For 10 crystals that contain bromine, we calculated the volume per atom, density and minimum direct gap using PBE+D3(BJ) as implemented in GPAW, and the results are collected here. The mean atomic mass comes from the formula alone and needs no calculation.

```
crystal,volume per atom (Å³),mean atomic mass (u),density (g/cm³),minimum direct gap (eV)
NaBr (rock salt),25.620,51.45,3.3,4.284
CaHBr (P4/nmm),18.910,40.33,3.5,3.854
GaSBr (Pmmn),22.965,60.56,4.4,1.438
ZrBr4 (P2/c),32.204,82.17,4.2,2.782
MoTe4Br (P-1),28.844,114.38,6.6,0.724
TiBr2F2 (Cmmm),24.458,49.13,3.3,0.667
Mg2AsBr (R3m),27.902,50.86,3.0,0.185
SiPBr (Ima2),26.330,46.32,2.9,1.257
Na2CuBr2Cl (P3m1),21.895,50.80,3.9,1.582
MgCdI2Br2 (Pmm2),35.750,91.72,4.3,2.407
```

Crystals with a higher density tend to have a higher mean atomic mass as well. The trend does not hold for CaHBr and Mg2AsBr. Although CaHBr has the higher density (3.5 g/cm³ versus 3.0 g/cm³), its mean atomic mass of 40.33 u is lower than the 50.86 u of Mg2AsBr. Comparing Mg2AsBr and CaHBr, the heavier atoms of Mg2AsBr are more than offset by the room they occupy: the volume per atom is 27.902 Å³ against 18.910 Å³. This is why Mg2AsBr is less dense. We see the same departure for Na2CuBr2Cl compared with NaBr. The density is higher for Na2CuBr2Cl (3.9 g/cm³ against 3.3 g/cm³), yet the mean atomic mass is lower for Na2CuBr2Cl (50.80 u against 51.45 u). The lower density of NaBr compared with Na2CuBr2Cl follows from its volume per atom of 25.620 Å³ against 21.895 Å³, which outweighs its heavier atoms. MoTe4Br shows the highest density in the table, at 6.6 g/cm³, while SiPBr shows the lowest, at 2.9 g/cm³.